Effective hole mass and band gap for a set of crystals that contain niobium

Below are 7 crystals that contain niobium. Their effective hole mass and band gap come from RPBE calculations run in GPAW. These values rest on structures relaxed earlier with PBE. The mean atomic mass is read off the formula, so it does not depend on the calculations.

```
crystal,hole mass (mₑ),mean atomic mass (u),band gap (eV)
Li2TaNbSe6 (R3),0.6,76,0.642
NbNO (I4_1md),0.5,41,1.158
Li2TaNbS6 (R3),0.8,48,1.175
TaNb2VO10 (Pm),2.6,41,1.481
Li2TaNbO6 (P4/m),1.8,38,2.068
LiNbO3 (R-3c),1.9,30,2.505
NaLiTaNbO6 (R3),3.0,40,3.228
```

Of the crystals in the table, NaLiTaNbO6 has the largest effective hole mass, 3.0 mₑ, and NbNO the smallest, 0.5 mₑ. Crystals with a larger band gap mostly have a larger effective hole mass as well, though not in every case. Compare NbNO and Li2TaNbSe6: the band gap is 1.158 eV for NbNO and 0.642 eV for Li2TaNbSe6, while the effective hole mass is 0.5 mₑ and 0.6 mₑ. So here the larger band gap goes with the smaller effective hole mass.

With RPBE, calculated band gaps tend to come out smaller than measured values.